Surface energy and mean nearest-neighbour distance for a set of films with (110) faces

Below are 11 films with (110) faces with their surface energy and mean nearest-neighbour distance, all calculated with PET-OMat-S using UPET.

| crystal | crystal structure | film | surface energy (J/m²) | mean nearest-neighbour distance (Å) |
|---|---|---|---|---|
| TiNbRu2(110) | P4/mmm | 6.6 Å | 2.28 | 2.6593 |
| Fe2Co5Ni2Si(110) | P4/mmm | 5.2 Å | 2.26 | 2.3774 |
| Al4CoRh2Ru(110) | P4mm | 10.4 Å | 1.97 | 2.5191 |
| Fe2NiPt(110) | Pmmm | 8.5 Å | 1.87 | 2.5016 |
| ZrPtGe(110) | half-Heusler | 8.7 Å | 1.76 | 2.6143 |
| MnCoNiPd(110) | Pmm2 | 8.5 Å | 1.61 | 2.4733 |
| TiO2(110) | I4_1/amd | 4.0 Å | 1.42 | 1.8377 |
| ZrTiNbN3(110) | I4mm | 4.4 Å | 1.01 | 2.1163 |
| MnPtSb(110) | half-Heusler | 6.6 Å | 0.99 | 2.6265 |
| ZnRuB4(110) | Pmm2 | 7.3 Å | 0.62 | 1.8351 |
| Li3Mg2(110) | C2/m | 9.1 Å | 0.59 | 2.9090 |

Here the mean nearest-neighbour distance does not follow the surface energy in any clear pattern. The mean nearest-neighbour distance ranges from 1.8351 Å for ZnRuB4(110) to 2.9090 Å for Li3Mg2(110).